For 10 crystals of space group Cm, shear modulus, bulk modulus and minimum optical phonon frequency were calculated with MACE-MPA-0, using MACE.

| crystal | shear modulus (GPa) | bulk modulus (GPa) | min. optical phonon at Γ (cm⁻¹) |
|---|---|---|---|
| Mg3CdO4 | 38.9 | 108.4 | 64.2 |
| Al3Ga2AsN6 | 41.7 | 139.2 | 80.8 |
| Co2NiRu2Si10 | 48.3 | 167.5 | 69.4 |
| AlGa4BP6 | 41.0 | 81.7 | 77.9 |
| YAlGaN3 | 64.8 | 149.1 | 123.7 |
| HfW3Si5 | 117.3 | 224.5 | 84.8 |
| AlGaIn4N6 | 63.9 | 128.5 | 95.0 |
| Ni3Cu5 | 60.9 | 150.0 | 116.1 |
| SiGe | 44.6 | 78.3 | 100.3 |
| ScBAs2 | 35.4 | 63.4 | 56.8 |

The bulk modulus and the shear modulus tend to rise together: a higher bulk modulus mostly comes with a higher shear modulus. An exception: Mg3CdO4 has a higher bulk modulus than SiGe (108.4 GPa against 78.3 GPa), while its shear modulus is lower (38.9 GPa against 44.6 GPa). Shear modulus ranges from 35.4 GPa for ScBAs2 to 117.3 GPa for HfW3Si5.